Below are volume per atom, formation energy and density of 9 crystals with the spinel structure that contain sulfur. We calculated them with SevenNet 0.13.0 at the SevenNet-l3i5 level. The mean atomic mass is not a calculated result. It follows from the formula.

| crystal | mean atomic mass (u) | volume per atom (Å³) | formation energy (eV/atom) | density (g/cm³) |
|---|---|---|---|---|
| FeNi2S4 | 43.07 | 14.7 | -0.39 | 4.857 |
| Mn2NiS4 | 42.40 | 16.1 | -0.59 | 4.378 |
| Cr2FeS4 | 41.15 | 16.5 | -0.58 | 4.139 |
| Mn2ZnS4 | 43.36 | 16.8 | -0.62 | 4.285 |
| Ti2FeS4 | 39.97 | 17.9 | -1.06 | 3.710 |
| Cr2CdS4 | 49.23 | 19.7 | -0.72 | 4.159 |
| Mn2CdS4 | 50.08 | 20.3 | -0.57 | 4.089 |
| Lu2MgS4 | 71.78 | 23.8 | -1.90 | 5.013 |
| Lu2HgS4 | 96.97 | 24.8 | -1.53 | 6.504 |

The volume per atom and the formation energy tend to move in opposite directions. Mn2CdS4 and Mn2ZnS4 go against this tendency. Mn2CdS4 has the larger volume per atom (20.3 Å³ against 16.8 Å³), but its formation energy is higher (-0.57 eV/atom against -0.62 eV/atom). The highest formation energy in the table belongs to FeNi2S4, at -0.39 eV/atom. The lowest belongs to Lu2MgS4, at -1.90 eV/atom.